Mean nearest-neighbour distance and density in crystals that contain hafnium

Using UPET 0.3.1 and PET-OMat-S+D3(BJ), I worked out the mean nearest-neighbour distance and density of 14 crystals that contain hafnium. The results are gathered in the table. I include the mean atomic mass for reference. It depends only on the formula.

| crystal | structure | mean nearest-neighbour distance (Å) | density (g/cm³) | mean atomic mass (u) |
|---|---|---|---|---|
| HfSnSe4 | I-4 | 2.533 | 5.70 | 102 |
| HfSeS | P2_1/m | 2.576 | 6.94 | 97 |
| Ba4ZrHf3S12 | P-1 | 2.640 | 5.33 | 78 |
| HfSn2Se2S4 | P3m1 | 2.600 | 5.58 | 78 |
| HfO2 | CdI2 type | 2.099 | 8.49 | 70 |
| La2Hf2O7 | Fd-3m | 2.152 | 7.99 | 68 |
| Hf3SnO8 | P-43m | 2.064 | 9.79 | 65 |
| HfCl4 | P2/c | 2.376 | 3.88 | 64 |
| ZrHfO4 | I4_1/a | 2.062 | 8.27 | 56 |
| HfGeO4 | I4_1/a | 1.845 | 8.40 | 53 |
| Sr2HfTiO6 | Amm2 | 2.085 | 6.28 | 50 |
| Zr3HfO8 | P-4m2 | 2.072 | 7.14 | 48 |
| Li2HfWO6 | R3 | 1.960 | 7.31 | 47 |
| Hf2TiSiO8 | I-4m2 | 1.785 | 6.75 | 47 |

The mean nearest-neighbour distances range from 1.785 Å for Hf2TiSiO8 up to 2.640 Å for Ba4ZrHf3S12. Crystals with a larger mean nearest-neighbour distance mostly turn out to have a higher mean atomic mass as well. The rule does not hold for Ba4ZrHf3S12 compared with HfSnSe4. Its mean nearest-neighbour distance is larger (2.640 Å versus 2.533 Å), but its mean atomic mass is lower (78 u versus 102 u).